Crystals of three elements: density and volume per atom

Here we compare density and volume per atom for 9 crystals of three elements. The values come from calculations with PET-OMAD-S, run in UPET. The formula fixes the mean atomic mass. It is not an output of the calculations.

```
crystal   structure  density (g/cm³)  volume per atom (Å³)  mean atomic mass (u)
ScAlN2       Pmn2_1              3.6                11.585                 24.99
AlGa6As7        R3m              5.1                22.747                 69.27
AgGaS2         P3m1              5.5                18.385                 60.43
Zn5CdO6        Pmm2              6.0                12.409                 44.61
ZnWSe4         Pnc2              7.6                20.705                 94.18
Bi2SbAs          Pm              8.5                30.150                153.66
GaCo2As        P2_1              9.0                12.087                 65.63
LaRu3Ge2     P6/mmm              9.5                17.141                 97.90
TiIr3O8        C2/m              9.9                10.541                 62.71
```

At the top of the range is Bi2SbAs, with the largest volume per atom: 30.150 Å³. At the bottom is TiIr3O8, with 10.541 Å³. As a rule, a larger volume per atom goes with a higher mean atomic mass. Some crystals may not follow it. One exception is AlGa6As7 compared with LaRu3Ge2. The volume per atom of AlGa6As7 is larger (22.747 Å³ against 17.141 Å³). Its mean atomic mass, 69.27 u, is still lower than the 97.90 u of LaRu3Ge2. The 3 crystals that contain arsenic have a mean volume per atom of 21.661 Å³. The others average 15.128 Å³.